## Table of longitudinal speed of sound and elastic constant C12 for crystals that contain tin

The table lists 10 crystals that contain tin with their longitudinal speed of sound and elastic constant C12. Every value comes from my PET-OMat-S calculations in UPET 0.3.1.

```json
[
  {"crystal": "In4Au3Sn2", "structure": "P3m1", "longitudinal speed of sound (km/s)": 2.61, "C12 (GPa)": 32.6},
  {"crystal": "MgCu2SnTe4", "structure": "I-4", "longitudinal speed of sound (km/s)": 3.48, "C12 (GPa)": 35.0},
  {"crystal": "Li6CoSn2", "structure": "P-62m", "longitudinal speed of sound (km/s)": 3.99, "C12 (GPa)": 19.8},
  {"crystal": "ZrSn3S8", "structure": "R-3m", "longitudinal speed of sound (km/s)": 4.09, "C12 (GPa)": 21.2},
  {"crystal": "ZrHfSn", "structure": "P-62m", "longitudinal speed of sound (km/s)": 4.34, "C12 (GPa)": 78.7},
  {"crystal": "Mn6InSn", "structure": "P-6m2", "longitudinal speed of sound (km/s)": 4.66, "C12 (GPa)": 72.5},
  {"crystal": "Zr6AlSn", "structure": "Pm-3", "longitudinal speed of sound (km/s)": 4.72, "C12 (GPa)": 57.3},
  {"crystal": "ZnRu2Sn", "structure": "P4/mmm", "longitudinal speed of sound (km/s)": 5.10, "C12 (GPa)": 135.7},
  {"crystal": "Sn3N4", "structure": "Fd-3m", "longitudinal speed of sound (km/s)": 6.25, "C12 (GPa)": 112.1},
  {"crystal": "Ge5SnN8", "structure": "I-4", "longitudinal speed of sound (km/s)": 6.89, "C12 (GPa)": 131.5}
]
```

I get the highest elastic constant C12 for ZnRu2Sn (135.7 GPa) and the lowest elastic constant C12 for Li6CoSn2 (19.8 GPa). As far as I can see, longitudinal speed of sound and elastic constant C12 tend to rise together here. Li6CoSn2 and In4Au3Sn2 don't fit the trend. Although Li6CoSn2 has the higher longitudinal speed of sound (3.99 km/s versus 2.61 km/s), its elastic constant C12 is lower: 19.8 GPa against 32.6 GPa. A further case is ZrSn3S8 compared with MgCu2SnTe4. With 4.09 km/s against 3.48 km/s, ZrSn3S8 has a higher longitudinal speed of sound, though its elastic constant C12 is lower, at 21.2 GPa for ZrSn3S8 and 35.0 GPa for MgCu2SnTe4.